Calculated net spin moments per atom, crystals that contain nickel

The table covers 11 crystals that contain nickel. Their net spin moments per atom were not measured but calculated, using LDA+U as implemented in GPAW 26.7.0. The structures used here had first been relaxed with PBEsol. No calculation was needed for the mean atomic mass, which followed from the formula.

| crystal | net moment per atom (μB) | mean atomic mass (u) |
|---|---|---|
| La2NiBiO6 (P4/mmm) | 0.2 | 64.1 |
| FeNiBi2O6 (R3) | 0.6 | 62.8 |
| MnNiBi2O6 (R3) | 0.5 | 62.8 |
| NiO (R-3m) | 0.0 | 37.3 |
| ZnNi2O4 (spinel) | 0.3 | 35.3 |
| ZnNi2O4 (I4_1/a) | 0.3 | 35.3 |
| MnNiF4 (Cmmm) | 0.5 | 31.6 |
| AlNi2O4 (spinel) | 0.4 | 29.8 |
| MgNiF4 (Cmmm) | 0.3 | 26.5 |
| Mg2FeNiF8 (Immm) | 0.5 | 26.3 |
| Li3Al2NiO6 (C2/m) | 0.1 | 19.1 |

Of all entries, FeNiBi2O6 had the largest net spin moment per atom, at 0.6 μB, and NiO the smallest, at 0.0 μB. Across these crystals, the net spin moment per atom and the mean atomic mass varied without any clear relation to each other.